Here are the band gaps of 7 crystals with the rock-salt structure that contain oxygen, as obtained from r2SCAN+rVV10 calculations with VASP. The crystal structures were relaxed beforehand, with PBEsol. The mean atomic mass is listed for reference. It was not computed. It is fixed by the formula.

| crystal | mean atomic mass (u) | band gap (eV) |
|---|---|---|
| MgO | 20 | 5.58 |
| MnO | 35 | 0.00 |
| FeO | 36 | 0.00 |
| NiO | 37 | 0.55 |
| CoO | 37 | 0.00 |
| ZnO | 41 | 1.52 |
| SrO | 52 | 3.70 |

Look at the band gap and mean atomic mass columns side by side. No clear trend appears in this set.